**Elastic constant C11, maximum zone-centre phonon frequency without LO shift and bulk modulus calculated for crystals of three elements**

All values of elastic constant C11, maximum zone-centre phonon frequency without LO shift and bulk modulus in this table come from PET-MAD-S 1.6 calculations performed with UPET on 10 crystals of three elements.

```
crystal            C11 (GPa)  max. phonon at Γ, no LO shift (cm⁻¹)  bulk modulus (GPa)
Sc3In2N5 (I4/mmm)     387.05                                   631                 191
YSc2N3 (I4/mmm)       355.69                                   585                 167
NbAl2Ir (P4/mmm)      253.09                                   387                 182
Ga2BP3 (P3m1)         188.54                                   720                 100
Y3CuN (Pm-3m)         161.23                                   403                  85
WMo2S9 (P-3m1)        147.12                                   473                 105
Li2CuN (P3m1)         129.24                                   726                  70
KTiS2 (P-3m1)         107.30                                   404                  61
In5TlBi6 (P-4m2)       52.07                                   122                  33
Na3Li3P2 (P3m1)        46.98                                   361                  30
```

There is a general tendency for the elastic constant C11 to be higher where the bulk modulus is higher. Compared with YSc2N3, NbAl2Ir has a higher bulk modulus (182 GPa vs. 167 GPa) and still a lower elastic constant C11 (253.09 GPa vs. 355.69 GPa), contrary to the trend. Of all entries, Na3Li3P2 has the lowest bulk modulus at 30 GPa, whereas Sc3In2N5 reaches 191 GPa, the highest bulk modulus listed.